Summary of density and lattice parameter a for crystals with the hcp structure

The table below lists the density and lattice parameter a of 11 crystals with the hcp structure. All values were calculated with AM05 in VASP 6.6.1.

| crystal | density (g/cm³) | a (Å) |
|---|---|---|
| Rh | 12.7 | 2.68 |
| Sn | 7.5 | 3.37 |
| Nb | 8.6 | 2.83 |
| V | 6.4 | 2.58 |
| Zr | 6.7 | 3.18 |
| Be | 1.9 | 2.26 |
| Tc | 11.7 | 2.72 |
| La | 6.6 | 3.68 |
| W | 19.1 | 2.75 |
| Mg | 1.8 | 3.18 |
| Ti | 4.7 | 2.90 |

The largest lattice parameter a in the table belongs to La (3.68 Å), and the smallest belongs to Be (2.26 Å). In this table, the density and the lattice parameter a show no clear relation to each other.